# Crystals with the rock-salt structure and their band gaps

Calculations with GPAW at the PBE0@PBE level have now been completed for 19 crystals with the rock-salt structure, and the table gives their band gaps. Before these calculations, all structures were relaxed with PBE. The column of mean atomic masses follows from each formula and needs no calculation.

| crystal | mean atomic mass (u) | band gap (eV) |
|---|---|---|
| TlI | 166 | 3.476 |
| PbSe | 143 | 1.396 |
| TlBr | 142 | 3.649 |
| PbS | 120 | 1.501 |
| AgI | 117 | 2.508 |
| AgBr | 94 | 2.702 |
| BaO | 77 | 4.281 |
| CdS | 72 | 1.805 |
| SrS | 60 | 4.263 |
| SrO | 52 | 5.763 |
| NaBr | 51 | 5.964 |
| ZnO | 41 | 3.193 |
| KCl | 37 | 7.098 |
| CaS | 36 | 4.302 |
| KF | 29 | 8.843 |
| CaO | 28 | 6.385 |
| AlN | 20 | 6.444 |
| MgO | 20 | 6.915 |
| NaH | 12 | 5.486 |

- At 8.843 eV, the band gap of KF is the largest in the set, while PbSe comes lowest with 1.396 eV.
- Crystals with a larger band gap mostly have a lower mean atomic mass, though not in every case.
- Against this trend, KCl has a larger band gap than NaH (7.098 eV and 5.486 eV), but its mean atomic mass of 37 u is higher than the 12 u of NaH.